Listed below are 18 point defects in crystals that contain zirconium. For each, the maximum shift of a host atom and outward shift of the neighbours were obtained by calculation with MACE-MPA-0 in MACE.

```
crystal    crystal structure                                               defect  max. shift of a host atom (Å)  mean outward shift of neighbours (Å)
ZrWBi2O8                  C2           Bi vacancy (site 2 of 2), cell of 23 atoms                          0.666                                  0.23
Ce2ZrS6                P-3m1                         Ce vacancy, cell of 35 atoms                          0.922                                  0.19
Zr5Sn2C3                R-3m           Zr vacancy (site 2 of 3), cell of 29 atoms                          0.148                                  0.15
ZrHf2TiO8                 Pm  O vacancy (next to 3 Hf and 1 Zr), cell of 23 atoms                          0.169                                  0.11
ZrTa4C5                 C2/m           Ta vacancy (site 1 of 2), cell of 29 atoms                          0.101                                  0.08
Zr2Hf2C3N                R3m           C vacancy (next to 6 Hf), cell of 31 atoms                          0.084                                  0.07
Zr2CN                 P4/mmm   Zr vacancy (next to 4 C and 2 N), cell of 31 atoms                          0.081                                  0.07
ZrO2                  Pca2_1            O vacancy (3-fold site), cell of 23 atoms                          0.116                                  0.06
ZrHfMo4                F-43m                  Hf-on-Mo antisite, cell of 24 atoms                          0.065                                  0.06
ZrHf4N5                 R-3m    Zr-on-Hf antisite (site 2 of 2), cell of 30 atoms                          0.056                                  0.05
Zr2SiGeO8               Cmm2            O vacancy (site 2 of 4), cell of 23 atoms                          0.218                                  0.04
ZrN                rock salt                         Zr vacancy, cell of 31 atoms                          0.059                                  0.04
ZrHfO4                I4_1/a                  Zr-on-Hf antisite, cell of 24 atoms                          0.033                                  0.03
ZrTiN2                  R-3m           N vacancy (next to 6 Zr), cell of 31 atoms                          0.029                                  0.01
Zr4GeSb7                  Pm           Sb vacancy (site 2 of 7), cell of 23 atoms                          0.168                                  0.01
ZrHf                 WC type                         Hf vacancy, cell of 35 atoms                          0.061                                  0.01
Zr2HfTiO8              I-42m                  Hf-on-Zr antisite, cell of 48 atoms                          0.030                                 -0.03
Zr3NbC4                 R-3m    Nb-on-Zr antisite (site 2 of 2), cell of 32 atoms                          0.044                                 -0.04
```

The outward shift of the neighbours and the maximum shift of a host atom tend to rise together across the table. Of the Hf-on-Mo antisite in ZrHfMo4 and the Sb vacancy in Zr4GeSb7, it is the Hf-on-Mo antisite in ZrHfMo4 that has the larger outward shift of the neighbours (0.06 Å, against 0.01 Å for the Sb vacancy in Zr4GeSb7). Its maximum shift of a host atom, however, is smaller: 0.065 Å against 0.168 Å. With respect to the outward shift of the neighbours, the extremes are the Bi vacancy in ZrWBi2O8 at 0.23 Å and the Nb-on-Zr antisite in Zr3NbC4 at -0.04 Å.